For 6 sheets that contain phosphorus, the following table gives the ionisation energy and band gap. All values were calculated with PBE+D3(BJ), using VASP.

```
crystal          form  ionisation energy (eV)  band gap (eV)
AsP          2 layers                   4.381            0.3
SiP2         3 layers                   5.112            0.9
SiGeP2   single layer                   5.660            1.7
Al2PCl       2 layers                   6.049            0.7
Pd3P2S8      3 layers                   6.204            1.5
AsPO4        3 layers                   8.686            4.1
```

Looking down the column for band gap, we find the largest value for AsPO4 (4.1 eV) and the smallest for AsP (0.3 eV). Crystals with a higher ionisation energy mostly have a larger band gap as well. Not every pair fits, however. For Al2PCl and SiP2 the ionisation energy is 6.049 eV and 5.112 eV, and the band gap is 0.7 eV and 0.9 eV, so the higher ionisation energy here goes with the smaller band gap.